Calculated maximum zone-centre phonon frequency without LO shift, mean nearest-neighbour distance and formation energy of crystals of space group P3m1 that contain antimony

For 10 crystals of space group P3m1 that contain antimony, the maximum zone-centre phonon frequency without LO shift, mean nearest-neighbour distance and formation energy were calculated with MACE-MPA-0, using MACE 0.3.16, and are collected in the table below.

| crystal | max. phonon at Γ, no LO shift (cm⁻¹) | mean nearest-neighbour distance (Å) | formation energy (eV/atom) |
|---|---|---|---|
| AlB3Sb2N2 | 930.41 | 1.795 | 0.167 |
| GaBSbN | 595.60 | 1.852 | 0.062 |
| GaBSbAs | 486.46 | 2.336 | 0.201 |
| GaBSbP | 432.19 | 2.181 | −0.002 |
| Al2In4Sb3P3 | 398.64 | 2.593 | −0.176 |
| Al3Sb2As | 322.72 | 2.577 | −0.241 |
| AlGa3Sb3As | 293.53 | 2.609 | −0.193 |
| Sc2AlGaSb4 | 257.84 | 2.727 | −0.248 |
| Ga6Sb5As | 226.71 | 2.633 | −0.176 |
| TiMnSbAs | 215.06 | 2.602 | −0.413 |

On the whole, the formation energy and the maximum zone-centre phonon frequency without LO shift rise together: where the formation energy is higher, the maximum zone-centre phonon frequency without LO shift is mostly higher too. Not every pair follows the tendency. Ga6Sb5As has the higher formation energy (−0.176 eV/atom, compared with −0.241 eV/atom for Al3Sb2As), yet its maximum zone-centre phonon frequency without LO shift is lower (226.71 cm⁻¹, compared with 322.72 cm⁻¹). No crystal in the table has a formation energy above that of GaBSbAs, which is 0.201 eV/atom, and none has one below that of TiMnSbAs, which is −0.413 eV/atom. Consider GaBSbN 0.062 eV/atom, GaBSbP −0.002 eV/atom, GaBSbAs 0.201 eV/atom. Moving one element down its group changes the formation energy, but not always in the same direction.